Using SevenNet-0 in SevenNet, we calculated the volume per atom and density of 19 crystals of space group P4/mmm that contain antimony, and the results are listed below. For mean atomic mass, the formula is all that is needed, so this column is not a calculated property.

| crystal | mean atomic mass (u) | volume per atom (Å³) | density (g/cm³) |
|---|---|---|---|
| Zr2CuSbO6 | 46.37 | 13.93 | 5.5 |
| In2SbP | 95.59 | 24.96 | 6.4 |
| K2TaSbO6 | 47.69 | 13.12 | 6.0 |
| Ga2SbP | 73.05 | 20.53 | 5.9 |
| SbHF2 | 40.19 | 20.90 | 3.2 |
| Mg6SbPN2 | 32.66 | 15.67 | 3.5 |
| Mn2Co4PbSb | 84.32 | 13.82 | 10.1 |
| FePd6Sb | 102.02 | 15.75 | 10.8 |
| NaSbS2 | 52.22 | 21.76 | 4.0 |
| Zr2AgSbO6 | 50.81 | 14.02 | 6.0 |
| Sr2TaSbO6 | 57.39 | 14.65 | 6.5 |
| Pb2SbF | 138.79 | 28.37 | 8.1 |
| NbSbO4 | 46.44 | 11.65 | 6.6 |
| Ba2LiSbO4 | 58.42 | 19.56 | 5.0 |
| Ca2FeSbO6 | 35.38 | 12.49 | 4.7 |
| Sb | 121.76 | 29.99 | 6.7 |
| NbSn2SbO6 | 54.81 | 14.48 | 6.3 |
| Ca2SbF | 55.23 | 25.48 | 3.6 |
| K3Nb2SbO9 | 37.92 | 13.30 | 4.7 |

- A higher density mostly comes with a higher mean atomic mass in this table, though not in every case.
- Exceptions exist. Take NbSbO4: its density, 6.6 g/cm³, is higher than that of Ba2LiSbO4, 5.0 g/cm³. Yet its mean atomic mass, 46.44 u, is lower than that of Ba2LiSbO4, 58.42 u.
- Why is Ba2LiSbO4 less dense than NbSbO4 when its atoms are heavier? Its volume per atom is 19.56 Å³, while that of NbSbO4 is 11.65 Å³. With density equal to mean atomic mass over volume per atom, the larger volume outweighs the extra mass.
- The table spans density values from 3.2 g/cm³ for SbHF2 up to 10.8 g/cm³ for FePd6Sb.